### Calculated mean nearest-neighbour distance and surface energy of films with (110) faces that contain antimony

Using MACE-MPA-0 in MACE, I worked out the mean nearest-neighbour distance and surface energy for 9 films with (110) faces that contain antimony, and these calculated values make up the table below.

| crystal | crystal structure | film | mean nearest-neighbour distance (Å) | surface energy (J/m²) |
|---|---|---|---|---|
| ZnSnSb2(110) | I-42d | 4.4 Å | 2.71 | 0.4 |
| GaSb(110) | zinc blende | 4.3 Å | 2.64 | 0.4 |
| CdAgSb(110) | half-Heusler | 11.6 Å | 2.86 | 0.5 |
| AlSb(110) | zinc blende | 11.0 Å | 2.66 | 0.5 |
| Li2PtSb(110) | F-43m | 13.5 Å | 2.65 | 0.6 |
| DyNiSb(110) | half-Heusler | 4.4 Å | 2.61 | 1.1 |
| MnCoSb(110) | half-Heusler | 4.1 Å | 2.46 | 1.2 |
| MnCo2Sb(110) | Heusler | 4.2 Å | 2.51 | 1.2 |
| VFeSb(110) | half-Heusler | 6.1 Å | 2.43 | 1.3 |

There is a general tendency for the mean nearest-neighbour distance to be smaller where the surface energy is higher. One exception concerns CdAgSb(110) and GaSb(110). The surface energy is higher for CdAgSb(110) (0.5 J/m²) than for GaSb(110) (0.4 J/m²), while the mean nearest-neighbour distance of CdAgSb(110), at 2.86 Å, is larger than that of GaSb(110), at 2.64 Å. The mean nearest-neighbour distance is largest for CdAgSb(110), at 2.86 Å, and smallest for VFeSb(110), at 2.43 Å.